## Crystals of space group P-6m2: maximum atomic spin moments

Calculated values, PBE in Quantum ESPRESSO: maximum atomic spin moments for 11 crystals of space group P-6m2, one row per crystal. All geometries come from an earlier relaxation with PBEsol. Unlike the other columns, the mean atomic mass is not computed but read off the formula.

| crystal | mean atomic mass (u) | max. spin moment of an atom (μB) |
|---|---|---|
| Nb2CrN3 | 47 | 1.2 |
| CoW6Mo | 157 | 0.9 |
| La2Zn2CoNi7 | 73 | 1.1 |
| Mn2CoPdGe2 | 70 | 2.9 |
| Co3Rh | 70 | 1.8 |
| MnGa2GeO6 | 36 | 3.4 |
| Y2MnNiO6 | 39 | 3.0 |
| MnGa2PbO6 | 50 | 3.1 |
| Mn2CoNiGe2 | 62 | 2.6 |
| MnGa2SnO6 | 41 | 3.0 |
| Mn3Fe3GeSn | 65 | 1.9 |

As a rough rule, a higher mean atomic mass comes with a smaller maximum atomic spin moment in these crystals. I note Mn2CoPdGe2 as an exception. Against Nb2CrN3, it has the higher mean atomic mass (70 u against 47 u), while its maximum atomic spin moment is larger (2.9 μB against 1.2 μB). I split the table: the 7 crystals that contain manganese average 2.8 μB in maximum atomic spin moment, the remaining ones 1.2 μB.